Films that contain bromine: surface energy, minimum direct gap, electron affinity and mean nearest-neighbour distance

Calculations with PBE in CP2K gave the surface energy, minimum direct gap, electron affinity and mean nearest-neighbour distance of 6 films that contain bromine, which are collected in this table.

```
crystal           crystal structure    film  surface energy (J/m²)  minimum direct gap (eV)  electron affinity (eV)  mean nearest-neighbour distance (Å)
SrBrF(100)                   P4/nmm  10.4 Å                  0.452                     4.17                   1.770                               2.7105
K5Br2Cl3(100)                  C2/m   6.6 Å                  0.391                     3.16                   2.110                               2.9951
Ag2BrCl(11-20)                 R-3m   8.1 Å                  0.245                     1.18                   4.638                               2.6962
KSn2AsBr2(11-20)              P-6m2   8.3 Å                  0.207                     0.62                   3.717                               2.9824
CsTlBrCl(110)                  P4mm  10.3 Å                  0.074                     3.18                   2.058                               3.1764
K2PtBr6(111)                  Fm-3m  12.2 Å                  0.056                     1.38                   4.892                               2.7374
```

The calculated electron affinity was largest for K2PtBr6(111) (4.892 eV) and smallest for SrBrF(100) (1.770 eV). Where the electron affinity was larger, the minimum direct gap was usually smaller. The tendency did not hold for K2PtBr6(111) and KSn2AsBr2(11-20). K2PtBr6(111) had an electron affinity of 4.892 eV and a minimum direct gap of 1.38 eV, while KSn2AsBr2(11-20) had 3.717 eV and 0.62 eV, so the larger electron affinity came with the larger minimum direct gap.